I've put the volume per atom and density of 13 crystals of space group P6mm into the table below. The figures come from PBE calculations run in VASP. The mean atomic masses come straight from the chemical formulae rather than from the calculations.

| crystal | volume per atom (Å³) | density (g/cm³) | mean atomic mass (u) |
|---|---|---|---|
| BaTl4S4 | 39.7 | 5.03 | 120.3 |
| In3As | 33.6 | 5.17 | 104.8 |
| Ba2C | 33.1 | 4.79 | 95.6 |
| In2SnTe2 | 32.2 | 6.22 | 120.7 |
| SiGe3Sn2 | 24.7 | 5.42 | 80.6 |
| Ga3InSe2 | 24.6 | 5.42 | 80.3 |
| SnH2 | 20.9 | 3.21 | 40.2 |
| Pt2SnSe3 | 19.6 | 10.52 | 124.3 |
| Rb2ZrH4 | 18.1 | 3.50 | 38.0 |
| Ti5C | 17.9 | 3.88 | 41.9 |
| BaHf3O2 | 17.8 | 10.94 | 117.5 |
| Sc2NF3 | 11.7 | 3.81 | 26.8 |
| C | 7.9 | 2.53 | 12.0 |

- The density is highest for BaHf3O2, at 10.94 g/cm³, and lowest for C, at 2.53 g/cm³.
- The table suggests that the density tends to be higher in crystals whose mean atomic mass is higher, at least as a rule.
- Take BaTl4S4 and SiGe3Sn2, which do not fit: the mean atomic mass of BaTl4S4 is higher (120.3 u, against 80.6 u for SiGe3Sn2), whilst its density is lower (5.03 g/cm³, against 5.42 g/cm³).
- BaTl4S4 is the less dense of the two even though its atoms are heavier. The reason is that they take up more room, 39.7 Å³ per atom against 24.7 Å³ for SiGe3Sn2.